## Lattice parameter a, density and effective electron mass of crystals of space group F-43m that contain oxygen

Calculated values of the lattice parameter a, density and effective electron mass are reported for 8 crystals of space group F-43m that contain oxygen. All calculations were performed with the unnamed code at the r2SCAN+D3(BJ)-ATM level.

```
crystal	a (Å)	density (g/cm³)	electron mass (mₑ)
Zn4SiSnO8	8.39	6.02	0.3
Mg4SiSnO8	8.32	4.28	0.4
MgZnAl4O8	8.07	4.12	0.4
Ag8S3O	10.44	5.70	0.4
Ag8SO3	9.80	6.66	0.4
SnSiO4	8.10	2.63	0.5
BaCaScTaO6	8.11	6.22	0.6
TiSiO4	7.88	1.90	3.8
```

The densities range from 1.90 g/cm³ for TiSiO4 to 6.66 g/cm³ for Ag8SO3. A larger lattice parameter a is generally accompanied by a higher density, although the trend is not strict. An exception is provided by Ag8S3O and BaCaScTaO6: Ag8S3O has the larger lattice parameter a (10.44 Å against 8.11 Å), yet its density is lower (5.70 g/cm³ against 6.22 g/cm³). Similar lattice parameters a are obtained for MgZnAl4O8 and BaCaScTaO6 (8.07 Å against 8.11 Å), whereas their densities are clearly distinct (4.12 g/cm³ against 6.22 g/cm³). A mean density of 3.71 g/cm³ is found for the 4 crystals that contain silicon, and of 5.67 g/cm³ for the others.